## Calculated change in volume per atom, distance to the site's neighbours and substitution energy of point defects in crystals that contain selenium

The following table gives the calculated change in volume per atom, distance to the site's neighbours and substitution energy of 13 point defects in crystals that contain selenium. The calculations were carried out with PET-MAD-S 1.6 in UPET.

| crystal | crystal structure | defect | change in volume (%) | mean distance to neighbours (Å) | substitution energy (eV) |
|---|---|---|---|---|---|
| CdSnSe2 | P4/mmm | Sb-doped, cell of 32 atoms | 1.462 | 2.9478 | 1.4 |
| CdCu2GeSe4 | I-42m | Ga-doped, cell of 32 atoms | -0.196 | 2.4152 | -1.0 |
| TiSn3Se2S6 | Cm | Cl-doped, cell of 24 atoms | 0.680 | 2.7222 | -1.3 |
| ScInSe2 | R3m | As-doped, cell of 52 atoms | 1.150 | 2.7724 | 1.4 |
| Ga2Se3 | Cc | Bi-doped, cell of 50 atoms | 1.295 | 2.6848 | 2.1 |
| InCuSe2 | I-42d | Te-doped, cell of 32 atoms | 0.894 | 2.9021 | 3.0 |
| ThBiSe | P4/nmm | Y-doped, cell of 24 atoms | -0.096 | 3.2473 | -0.5 |
| Cd7HgTe2Se6 | Amm2 | I-doped, cell of 32 atoms | 2.091 | 3.0440 | 0.3 |
| Bi2Se | I4_1/amd | P-doped, cell of 24 atoms | 0.946 | 2.7487 | 1.1 |
| Cs2SeBr6 | Fm-3m | Ca-doped, cell of 36 atoms | -0.503 | 3.6823 | -0.8 |
| Zn3CdTe2SeS | Cm | Cl-doped, cell of 32 atoms | 1.810 | 2.7567 | 0.4 |
| Cd3SeS2 | P3m1 | As-doped, cell of 36 atoms | -0.017 | 2.5570 | 2.0 |
| Cd3HgSe2S2 | Pmm2 | I-doped, cell of 32 atoms | 1.649 | 3.0365 | 0.1 |

The distance to the site's neighbours ranges from 2.4152 Å for Ga-doped CdCu2GeSe4 to 3.6823 Å for Ca-doped Cs2SeBr6. The substitution energy and the distance to the site's neighbours do not appear to be related in any clear way for the crystals listed here.